Values of minimum direct gap and formation energy in crystals of three elements

The following table gives calculated minimum direct gap and formation energy for 16 crystals of three elements. The calculations used PBEsol as implemented in Quantum ESPRESSO. Mean atomic masses in the table follow from the formulas and are not outputs of the calculations.

| crystal | structure | mean atomic mass (u) | minimum direct gap (eV) | formation energy (eV/atom) |
|---|---|---|---|---|
| InAu7O4 | C2/m | 130 | 0.648 | 0.03 |
| Ba2PbAs2 | Cmc2_1 | 126 | 0.552 | -0.85 |
| BeCd4Te5 | R3m | 110 | 0.855 | -0.31 |
| Tl3Cu5O4 | C2 | 83 | 0.880 | -0.44 |
| BaSnS3 | P6_3/mmc | 70 | 0.417 | -1.09 |
| Ga5As3N2 | C2 | 60 | 0.291 | -0.27 |
| KTa3O8 | Pmmn | 59 | 3.238 | -2.81 |
| Zr3Sn3N8 | R-3m | 53 | 1.763 | -0.72 |
| HgSO4 | F-43m | 49 | 1.875 | -0.93 |
| Ga3InO6 | R3 | 42 | 2.265 | -1.85 |
| Zr3GeO8 | R-3m | 40 | 2.314 | -2.88 |
| KZnF3 | cubic perovskite | 32 | 5.537 | -2.56 |
| Li2CuCl3 | P-3m1 | 31 | 2.489 | -1.33 |
| SiGeO4 | F-43m | 27 | 4.267 | -2.20 |
| CaLiP | P-62m | 26 | 1.280 | -1.07 |
| NaMgF3 | cubic perovskite | 21 | 6.468 | -3.20 |

InAu7O4 shows the highest formation energy in the table (0.03 eV/atom), while NaMgF3 shows the lowest formation energy (-3.20 eV/atom). On the whole, the formation energy falls as the minimum direct gap rises, though the trend admits exceptions.

Tl3Cu5O4 has a larger minimum direct gap than BaSnS3 (0.880 eV against 0.417 eV), yet its formation energy is higher, at -0.44 eV/atom against -1.09 eV/atom. The tendency is also broken by SiGeO4 and Zr3GeO8, since the larger minimum direct gap belongs to SiGeO4 (4.267 eV, against 2.314 eV for Zr3GeO8) while SiGeO4 has the higher formation energy (-2.20 eV/atom, against -2.88 eV/atom).